# How point defects in crystals that contain gallium differ in change in volume per atom and distance to the site's neighbours

Calculations with PET-OMAD-S in UPET give the change in volume per atom and distance to the site's neighbours of 9 point defects in crystals that contain gallium, collected in the table below.

| crystal | crystal structure | defect | change in volume (%) | mean distance to neighbours (Å) |
|---|---|---|---|---|
| GaP | zinc blende | 6.25% Se | 1.004 | 2.519 |
| GaN | Cmc2_1 | 12.5% C, −1.5% biaxial strain in the (11-20) plane | 0.892 | 1.946 |
| GaSb | zinc blende | 25% Se | −2.003 | 2.606 |
| AlGaInSb3 | Cm | Si-doped, cell of 36 atoms | −1.313 | 2.506 |
| Ti10Ga6C | P-31m | Zn-doped, cell of 51 atoms | −0.122 | 2.799 |
| GaAs | Pa-3 | 6.25% Te | 1.967 | 2.722 |
| Al2Ga3N5 | Cm | 6.67% O | 0.242 | 2.000 |
| InGaZnO4 | R3m | 25% F | 9.703 | 2.196 |
| Ga3AlAs4 | Pmm2 | 16.7% Si | −0.774 | 2.399 |

Knowing the change in volume per atom of a crystal here says little about its distance to the site's neighbours. Zn-doped Ti10Ga6C tops the list for distance to the site's neighbours with 2.799 Å, while GaN with 12.5% C comes last with 1.946 Å.